Calculated values of minimum direct gap, volume per atom and effective electron mass for a set of crystals of space group R3m

For this table we calculated the minimum direct gap, volume per atom and effective electron mass of 9 crystals of space group R3m, using WC as implemented in SIESTA. No calculation was needed for the mean atomic mass, because it is set by the formula of each crystal.

| crystal | minimum direct gap (eV) | mean atomic mass (u) | volume per atom (Å³) | electron mass (mₑ) |
|---|---|---|---|---|
| Zn3Be2Se2S3 | 2.2 | 47 | 18.65 | 0.20 |
| Al7Sb2As2P3 | 0.7 | 48 | 23.84 | 0.34 |
| SrHfO2F2 | 4.6 | 56 | 13.07 | 1.75 |
| SrHfO3 | 4.0 | 63 | 13.79 | 0.46 |
| Mg3Hg2SeS4 | 0.3 | 68 | 25.02 | 0.10 |
| Zn2AsI | 0.3 | 83 | 26.96 | 0.07 |
| ZnPbSeS | 1.6 | 96 | 26.81 | 0.43 |
| ZnCd4Te4Se | 0.5 | 110 | 31.37 | 0.06 |
| Zn2Cd3Te5 | 0.7 | 111 | 32.06 | 0.07 |

Looking at effective electron mass and minimum direct gap side by side, most crystals with a larger effective electron mass also show a larger minimum direct gap. One exception is Mg3Hg2SeS4. Its effective electron mass is larger than that of ZnCd4Te4Se (0.10 mₑ against 0.06 mₑ), yet its minimum direct gap is smaller (0.3 eV against 0.5 eV).